For 6 point defects in crystals that contain oxygen, the table gives the gap between filled and empty levels and defect formation energy that PBEsol calculations in Quantum ESPRESSO yield.

```
crystal    crystal structure                                             defect  gap between filled and empty levels (eV)  defect formation energy (eV)
ZrHf3O8                I-42m  Zr-on-Hf antisite (site 1 of 2), cell of 24 atoms                                      4.32                         0.243
ScAl2GaO6                 R3                Ga-on-Sc antisite, cell of 40 atoms                                      4.31                         4.080
HfTiO4                P2_1/m                Ti-on-Hf antisite, cell of 24 atoms                                      3.11                         1.130
Al3InO6                   Cm  In-on-Al antisite (site 2 of 3), cell of 30 atoms                                      2.83                         3.695
Li2NbSbO6                R-3                       Li vacancy, cell of 39 atoms                                      0.00                         5.134
BAsO4                    I-4                       As vacancy, cell of 29 atoms                                      0.00                         8.138
```

Crystals with a higher defect formation energy mostly have a smaller gap between filled and empty levels. The tendency does not hold for the Ga-on-Sc antisite in ScAl2GaO6 and the Ti-on-Hf antisite in HfTiO4. Although the Ga-on-Sc antisite in ScAl2GaO6 has a higher defect formation energy (4.080 eV against 1.130 eV), its gap between filled and empty levels is larger than that of the Ti-on-Hf antisite in HfTiO4 (4.31 eV against 3.11 eV).